Crystals of four elements: net spin moments per atom

The following table gathers 7 crystals of four elements, together with their net spin moments per atom as calculated at the PBE+U level in Quantum ESPRESSO. The crystal structures used here had been relaxed beforehand with PBE. The column with the mean atomic mass is derived from the formula and does not come from the calculations.

| crystal | structure | mean atomic mass (u) | net moment per atom (μB) |
|---|---|---|---|
| V2CdP4O14 | P-1 | 26.77 | 0.19 |
| Ti2FeNiO6 | R3 | 30.63 | 0.60 |
| Sr2MnHgO4 | P4/mmm | 61.85 | 0.00 |
| Li2CuW2O8 | P-1 | 44.08 | 0.08 |
| V2ZnP4O14 | P-1 | 24.53 | 0.19 |
| Li2CuMo2O8 | P-1 | 30.56 | 0.08 |
| Li2Mn3NiO8 | R-3m | 26.10 | 0.79 |

The net spin moment per atom ranges from 0.00 μB for Sr2MnHgO4 up to 0.79 μB for Li2Mn3NiO8. If you plot the net spin moment per atom against the mean atomic mass, most points follow a falling trend, so a higher mean atomic mass usually means a smaller net spin moment per atom. You can see an exception in Ti2FeNiO6 and V2CdP4O14: Ti2FeNiO6 has the higher mean atomic mass of the two, 30.63 u compared with 26.77 u, and still its net spin moment per atom (0.60 μB) is larger than that of V2CdP4O14 (0.19 μB).